For this exercise we calculated the electron affinity and mean nearest-neighbour distance of 10 films with (010) faces with PBE+D3, using CP2K 2026.2, and collected the results in the table.

| crystal | crystal structure | film | electron affinity (eV) | mean nearest-neighbour distance (Å) |
|---|---|---|---|---|
| SrCO3(010) | Pnma | 10.3 Å | 2.38 | 1.5417 |
| SiGeO4(010) | Pc | 15.3 Å | 5.23 | 1.6545 |
| GeSnO4(010) | Cmmm | 10.0 Å | 6.51 | 1.9599 |
| ZnCd3O4(010) | C2/m | 4.9 Å | 4.84 | 2.0501 |
| CaMgF4(010) | Cmmm | 3.6 Å | 3.17 | 2.1066 |
| Hg3SeS2(010) | Cm | 6.3 Å | 4.64 | 2.5559 |
| Li2AgBr3(010) | C2/m | 12.0 Å | 3.48 | 2.6525 |
| ZnHg2Te3(010) | Imm2 | 20.6 Å | 4.38 | 2.7138 |
| In3Sb2As(010) | Imm2 | 6.9 Å | 4.26 | 2.7567 |
| GaIn2Sb3(010) | Imm2 | 6.8 Å | 4.41 | 2.7799 |

The mean nearest-neighbour distance does not follow the electron affinity in any recognisable way in this set. No crystal in the table exceeds GeSnO4(010) in electron affinity (6.51 eV), and none falls below SrCO3(010) (2.38 eV).